Calculated effective hole mass and minimum direct gap of single layers

For 6 single layers, the effective hole mass and minimum direct gap were calculated in FLEUR MaX-R8.1 at the PBE level and are listed in the table.

| crystal | hole mass (mₑ) | minimum direct gap (eV) |
|---|---|---|
| Zr3Se5S | 0.19 | 1.20 |
| ZnCdI4 | 0.59 | 2.27 |
| PbBr2 | 2.29 | 3.18 |
| Sn3Se5S | 0.41 | 1.20 |
| GeTe | 0.14 | 0.92 |
| Hf2TiSe2S4 | 0.18 | 0.38 |

The effective hole mass and the minimum direct gap tend to rise together: where the effective hole mass is larger, the minimum direct gap is usually larger. An exception appears with Hf2TiSe2S4, whose effective hole mass of 0.18 mₑ exceeds that of GeTe (0.14 mₑ). Its minimum direct gap, 0.38 eV, is nevertheless smaller than that of GeTe, 0.92 eV.